### Values of minimum optical phonon frequency, maximum zone-centre phonon frequency without LO shift and volume per atom in crystals of space group Imma

The table covers 8 crystals of space group Imma. Their minimum optical phonon frequency, maximum zone-centre phonon frequency without LO shift and volume per atom were obtained from calculations with PET-OMAD-S in UPET.

```
crystal	min. optical phonon at Γ (cm⁻¹)	max. phonon at Γ, no LO shift (cm⁻¹)	volume per atom (Å³)
LuGaSn	-57.4	241.19	22.11
Ti4SiC	-44.4	605.91	15.13
MgCuAg	18.3	284.75	16.27
HfSnSe4	30.9	222.96	25.62
ZrSnS4	36.2	328.09	22.93
Hf4SiC	71.6	562.60	18.68
Zr4SiC	81.6	546.37	19.58
Ge2SnN4	106.2	769.74	11.03
```

Of all entries, the volume per atom is largest for HfSnSe4, at 25.62 Å³, and smallest for Ge2SnN4, at 11.03 Å³. Maximum zone-centre phonon frequency without LO shift and volume per atom mostly move in opposite directions in this set. Zr4SiC has a higher maximum zone-centre phonon frequency without LO shift than MgCuAg, 546.37 cm⁻¹ against 284.75 cm⁻¹, but a larger volume per atom, 19.58 Å³ against 16.27 Å³. This runs against the trend. Ti4SiC 15.13 Å³, Zr4SiC 19.58 Å³, Hf4SiC 18.68 Å³: with one element moving down its group, the volume per atom goes up at some steps and down at others.

Phonon table: negative frequencies are imaginary and show that the structure is not stable in this form.